### Overview of density of states near the Fermi level, density and mean nearest-neighbour distance in crystals of space group P6_3/mmc

This table collects 6 crystals of space group P6_3/mmc. Their density of states near the Fermi level, density and mean nearest-neighbour distance were calculated with VASP at the PBE+rVV10L level.

```
crystal  DOS within 0.2 eV of the Fermi level (states/eV per atom)  density (g/cm³)  mean nearest-neighbour distance (Å)
Sc2In                                                         1.37              4.9                                 2.98
Y2In                                                          1.31              5.8                                 3.19
RuSe2                                                         1.01              7.0                                 2.50
TaS2                                                          0.75              6.8                                 2.48
Ag                                                            0.28             10.3                                 2.90
Cu3Sn                                                         0.26              8.9                                 2.64
```

Looking at density of states near the Fermi level and density side by side, most crystals with a higher density of states near the Fermi level show a lower density. An example that goes the other way: the density of states near the Fermi level of RuSe2 (1.01 states/eV per atom) is higher than that of TaS2 (0.75 states/eV per atom), and still RuSe2 has a higher density, 7.0 g/cm³ compared with 6.8 g/cm³.